# Degree of spin polarisation near the Fermi level and lattice parameter a of crystals of space group P4/nmm

Calculated values of degree of spin polarisation near the Fermi level and lattice parameter a are given for 10 crystals of space group P4/nmm. All calculations were carried out in the unnamed plane-wave code at the PBEsol level.

| crystal | degree of spin polarisation (%) | a (Å) |
|---|---|---|
| NiRuGe | 21.26 | 3.549 |
| LaCrBiO | 30.22 | 4.224 |
| TiCo | 12.02 | 3.004 |
| YFeAsO | 27.24 | 3.846 |
| LaCrSbO | 30.60 | 4.189 |
| CaMnBi2 | 10.58 | 4.508 |
| Gd2BiN | 60.20 | 4.556 |
| TbCuAs2 | 86.12 | 3.881 |
| LaCrAsO | 23.53 | 4.056 |
| LaCrPO | 10.72 | 3.980 |

No clear relation between the degree of spin polarisation near the Fermi level and the lattice parameter a is seen in this table.